Maximum shift of a host atom, outward shift of the neighbours and defect formation energy of nitrogen vacancies in crystals that contain nitrogen

For 12 nitrogen vacancies in crystals that contain nitrogen, the table gives the maximum shift of a host atom, outward shift of the neighbours and defect formation energy as PBEsol calculations in the unnamed plane-wave code yield them.

```
crystal,crystal structure,defect,max. shift of a host atom (Å),mean outward shift of neighbours (Å),defect formation energy (eV)
Hf4N3,I4/mmm,"N vacancy (site 2 of 2), cell of 34 atoms",0.03,0.02,0.19
HfMoN2,P-6m2,"N vacancy (next to 2 Hf and 3 Mo), cell of 31 atoms",0.11,0.07,1.81
SiGe5N8,Pm,"N vacancy (site 4 of 8), cell of 27 atoms",0.13,-0.11,2.72
ZrSi3Ge2N8,Pm,"N vacancy (site 8 of 8), cell of 41 atoms",0.11,-0.07,2.88
ScGaN2,R-3m,"N vacancy, cell of 27 atoms",0.06,0.05,3.32
Nb2W2CN3,Pm,"N vacancy (site 1 of 3), cell of 23 atoms",0.10,0.00,3.48
Ta5NbN6,Pm,"N vacancy (site 1 of 6), cell of 23 atoms",0.09,-0.01,3.53
ScAl2InN4,I-4,"N vacancy, cell of 31 atoms",0.19,-0.03,3.68
Nb2WCN2,Amm2,"N vacancy (next to 2 Nb and 4 W), cell of 29 atoms",0.04,0.01,3.89
YScGaN3,P3m1,"N vacancy (next to 3 Sc and 3 Y), cell of 23 atoms",0.07,0.05,4.12
TaNbAl2N4O2,P1,"N vacancy (site 1 of 4), cell of 29 atoms",0.20,-0.10,4.30
Al3InN4,P3m1,"N vacancy (site 3 of 4), cell of 31 atoms",0.07,0.00,5.30
```

The maximum shift of a host atom and the outward shift of the neighbours mostly move in opposite directions in this table. One exception involves the N vacancy in HfMoN2 and the N vacancy in Nb2WCN2. Although the N vacancy in HfMoN2 has the larger maximum shift of a host atom, with 0.11 Å against 0.04 Å, its outward shift of the neighbours of 0.07 Å is larger than that of the N vacancy in Nb2WCN2, 0.01 Å.

At the top of the range in maximum shift of a host atom stands the N vacancy in TaNbAl2N4O2 with 0.20 Å. At the bottom stands the N vacancy in Hf4N3 with 0.03 Å. Averaged over the 3 crystals that contain aluminium, the maximum shift of a host atom comes to 0.15 Å, compared with 0.08 Å for the rest.

All defects here are neutral. Their energies assume that atoms are exchanged with the pure elements.